This table holds lattice parameter a and formation energy of 15 crystals of space group P4/mmm that contain titanium. Each value is a WC result from GPAW.

| crystal | a (Å) | formation energy (eV/atom) |
|---|---|---|
| HfTiN2 | 3.105 | -1.847 |
| TiMoGe4 | 3.304 | -0.306 |
| TiTaRu2 | 3.074 | -0.525 |
| TiTaC2 | 3.104 | -0.853 |
| MgZr2Ti | 3.017 | -0.003 |
| TiRu2Mo | 2.963 | -0.262 |
| Ti2InW | 3.269 | -0.215 |
| TiRh2W | 2.788 | -0.420 |
| Ti2CuW | 3.162 | -0.076 |
| Zr2TiZn | 3.068 | -0.117 |
| Ti2NiW | 3.101 | -0.220 |
| Ti2AlW | 3.231 | -0.286 |
| Zr2TiAl | 3.042 | -0.196 |
| Zr2TiIn | 3.048 | -0.181 |
| TiRu2W | 2.954 | -0.264 |

- Of all entries, TiMoGe4 shows the largest lattice parameter a (3.304 Å) and TiRh2W the smallest (2.788 Å).
- In this table, lattice parameter a and formation energy show no clear relation.
- Similar lattice parameter a does not mean similar formation energy. For HfTiN2 and Ti2NiW, the lattice parameter a is 3.105 Å and 3.101 Å, the formation energy -1.847 eV/atom and -0.220 eV/atom.